**Calculated net spin moments per atom of crystals of space group P4/mmm**

For 9 crystals of space group P4/mmm, the net spin moments per atom come from calculations with MS2 in GPAW 26.7.0. The table collects them. The formula alone gives the mean atomic mass. No calculation was needed for it.

| crystal | mean atomic mass (u) | net moment per atom (μB) |
|---|---|---|
| FePt | 125 | 1.7 |
| Fe2NiPt | 91 | 1.7 |
| Fe2Co5Ni | 58 | 1.8 |
| BaZrFe2O6 | 44 | 0.2 |
| CoPt | 127 | 1.1 |
| Mn2TeSe | 79 | 2.4 |
| BaFe2PbO6 | 55 | 0.7 |
| CeGa6Pd | 83 | 0.1 |
| FeNi | 57 | 1.7 |

Across these crystals, the net spin moment per atom says little about the mean atomic mass. The 3 crystals that contain nickel have a mean net spin moment per atom of 1.7 μB. The others have a mean of 1.0 μB. At the top of the range in net spin moment per atom is Mn2TeSe, with 2.4 μB. At the bottom is CeGa6Pd, with 0.1 μB.